## Computed outward shift of the neighbours and maximum shift of a host atom of point defects in crystals that contain silicon

All 11 point defects in crystals that contain silicon in the table were run through MACE with MACE-MPA-0 to obtain their outward shift of the neighbours and maximum shift of a host atom.

| crystal | crystal structure | defect | mean outward shift of neighbours (Å) | max. shift of a host atom (Å) |
|---|---|---|---|---|
| Si4Ge3C | P-43m | Si-on-C antisite, cell of 32 atoms | 0.34 | 0.342 |
| Si3GeO8 | P2/m | O vacancy (site 4 of 4), cell of 47 atoms | 0.18 | 0.218 |
| Si9Sn | R3m | Sn-on-Si antisite (site 1 of 9), cell of 30 atoms | 0.17 | 0.209 |
| Si3Ge2C | P3m1 | Ge-on-Si antisite (next to 3 C and 1 Ge), cell of 24 atoms | 0.09 | 0.093 |
| SiGe | Imm2 | Ge-on-Si antisite, −1.2% biaxial strain in the (110) plane, cell of 32 atoms | 0.05 | 0.047 |
| Co3NiSi8 | Pm-3m | Si vacancy, cell of 23 atoms | 0.04 | 0.064 |
| ScNi2Si2 | I4/mmm | Sc vacancy, cell of 24 atoms | 0.00 | 0.039 |
| TiSi | Pnma | Si vacancy, cell of 31 atoms | -0.02 | 0.158 |
| SiC | R3m | C vacancy (site 1 of 5), cell of 39 atoms | -0.06 | 0.081 |
| Si4SnC5 | R3m | C-on-Si antisite (site 3 of 4), cell of 40 atoms | -0.20 | 0.310 |
| SiGe3 | Cm | Ge vacancy (site 9 of 9), cell of 35 atoms | -0.25 | 0.293 |

Knowing the outward shift of the neighbours of a crystal here says little about its maximum shift of a host atom. Of all entries, the Si-on-C antisite in Si4Ge3C comes out with the largest outward shift of the neighbours (0.34 Å) and the Ge vacancy in SiGe3 with the smallest outward shift of the neighbours (-0.25 Å).